# Crystals of two elements and their calculated density of states near the Fermi level and Fermi velocity

The following table gives the calculated density of states near the Fermi level and Fermi velocity for each of 16 crystals of two elements. All values were obtained with PBE in Quantum ESPRESSO 7.5. The crystal structures used here had previously been relaxed with PBEsol.

```
crystal  structure  DOS within 0.2 eV of the Fermi level (states/eV per atom)  mean Fermi velocity (×10⁵ m/s)
ZnCu     CsCl type                                                       0.24                          12.927
HfN      rock salt                                                       0.30                          10.999
Al2Cu    CdI2 type                                                       0.24                          10.068
LuS      rock salt                                                       0.41                           9.421
WN       NiAs type                                                       0.40                           8.003
Al2Ni       I4/mmm                                                       0.27                           7.669
YBi      rock salt                                                       0.15                           7.423
NiS      rock salt                                                       0.65                           6.956
TaW           Cmmm                                                       0.72                           6.643
NiP           Cmcm                                                       0.43                           6.391
MgRh     CsCl type                                                       0.60                           6.196
AlNi          Cmcm                                                       0.42                           6.136
TiW2        I4/mmm                                                       0.94                           4.437
WN        wurtzite                                                       0.68                           3.582
NiS      NiAs type                                                       0.63                           3.529
ZrNb        P2_1/m                                                       1.45                           3.184
```

Of the crystals in the table, ZnCu has the highest Fermi velocity, at 12.927 ×10⁵ m/s, and ZrNb the lowest, at 3.184 ×10⁵ m/s. On the whole, crystals with a higher Fermi velocity have a lower density of states near the Fermi level. One exception is HfN. Its Fermi velocity of 10.999 ×10⁵ m/s exceeds the 7.423 ×10⁵ m/s of YBi, while its density of states near the Fermi level, at 0.30 states/eV per atom, is higher than that of YBi, at 0.15 states/eV per atom. The tendency also fails for NiS (rock salt) compared with AlNi. The Fermi velocity of NiS (rock salt) is higher, 6.956 ×10⁵ m/s as opposed to 6.136 ×10⁵ m/s, yet NiS (rock salt) has the higher density of states near the Fermi level, 0.65 states/eV per atom as against 0.42 states/eV per atom.